**Films with (110) faces and their ionisation energy, band gap and electron affinity**

The table lists 11 films with (110) faces. For each one it gives the ionisation energy, band gap and electron affinity. All values were calculated with revTPSS in VASP. We did not relax the structures with the same method. The relaxation was done before, with r2SCAN.

```
crystal       crystal structure                     film  ionisation energy (eV)  band gap (eV)  electron affinity (eV)
InSb(110)           zinc blende                   11.6 Å                    4.55           0.64                    3.91
MgTe2(110)                 Pa-3                   12.4 Å                    4.90           1.12                    3.78
InAs(110)           zinc blende                    8.6 Å                    4.93           0.97                    3.95
CdGeAs2(110)              I-42d                    8.4 Å                    5.03           0.68                    4.34
LiSi2N3(110)             Cmc2_1                    4.6 Å                    5.18           3.41                    1.77
AlAs(110)                     –  14 Å, As at the surface                    5.40           0.90                    4.50
Li2SiO3(110)             Cmc2_1                    9.3 Å                    5.71           4.52                    1.19
CdHgS2(110)              Pmn2_1                   14.6 Å                    5.73           1.03                    4.70
NaNO2(110)                 Imm2                   12.1 Å                    5.75           2.73                    3.02
TiSnS4(110)                Imma                    7.5 Å                    6.21           0.74                    5.47
TaRhO4(110)              I4_1md                    7.1 Å                    6.55           0.59                    5.96
```

Crystals with a larger electron affinity tend to have a smaller band gap. Not all crystals follow it. CdHgS2(110) has a larger electron affinity than InSb(110), 4.70 eV versus 3.91 eV. Its band gap, however, is larger: 1.03 eV versus 0.64 eV. Take the 3 crystals that contain oxygen. On average, their band gap is 2.61 eV. The other crystals average 1.19 eV. The band gap is largest for Li2SiO3(110) (4.52 eV) and smallest for TaRhO4(110) (0.59 eV).